Density and mean nearest-neighbour distance of crystals of space group R-3m that contain copper

Below you will find 10 crystals of space group R-3m that contain copper with their density and mean nearest-neighbour distance, all of them computed with MEAM in LAMMPS 22 Jul 2025.

| crystal | density (g/cm³) | mean nearest-neighbour distance (Å) |
|---|---|---|
| Cu6Pt | 10.929 | 2.557 |
| Co2Cu3 | 8.808 | 2.523 |
| NiCu3 | 8.951 | 2.527 |
| Cu | 8.941 | 2.553 |
| NiCu | 8.946 | 2.521 |
| Cu3Pt2 | 14.357 | 2.597 |
| Ni2Cu3 | 8.950 | 2.522 |
| Co6Cu | 8.834 | 2.497 |
| NiCu4 | 8.950 | 2.530 |
| CoCu | 8.760 | 2.516 |

Of all the crystals here, Cu3Pt2 has the largest mean nearest-neighbour distance (2.597 Å), while Co6Cu has the smallest (2.497 Å). There is a general tendency for the density and the mean nearest-neighbour distance to rise together, though not in every case. Compare Ni2Cu3 and Cu: the density is higher for Ni2Cu3 (8.950 g/cm³, against 8.941 g/cm³), but the mean nearest-neighbour distance is smaller (2.522 Å, against 2.553 Å).